Table 1 lists the mean nearest-neighbour distance and density of states near the Fermi level of 11 crystals of space group P3m1, calculated at the PBE level with Quantum ESPRESSO 7.5.

```
crystal,mean nearest-neighbour distance (Å),DOS within 0.2 eV of the Fermi level (states/eV per atom)
Ga2CO,1.99,0.13
Al3CoCu,2.43,0.28
Zn3CuAg,2.52,0.35
Ta2V2CN3,2.12,0.40
Ta2V3CN4,2.12,0.37
In2SbN,2.38,0.36
Hf2AlCu,2.75,0.64
Ta2Nb3CN4,2.23,0.30
CoCuPt,2.57,0.96
TiNbN2,1.97,0.70
Na4PNF2,2.22,0.19
```

In the present data, mean nearest-neighbour distance and density of states near the Fermi level vary largely independently of each other. Ga2CO and TiNbN2 have nearly the same mean nearest-neighbour distance (1.99 Å and 1.97 Å) but clearly different densities of states near the Fermi level (0.13 states/eV per atom and 0.70 states/eV per atom). At 2.75 Å, the mean nearest-neighbour distance of Hf2AlCu is the largest in the table. That of TiNbN2, 1.97 Å, is the smallest.

Not all of these crystals are necessarily accessible, since calculations of this kind do not address whether they can be made, and some exist only on paper.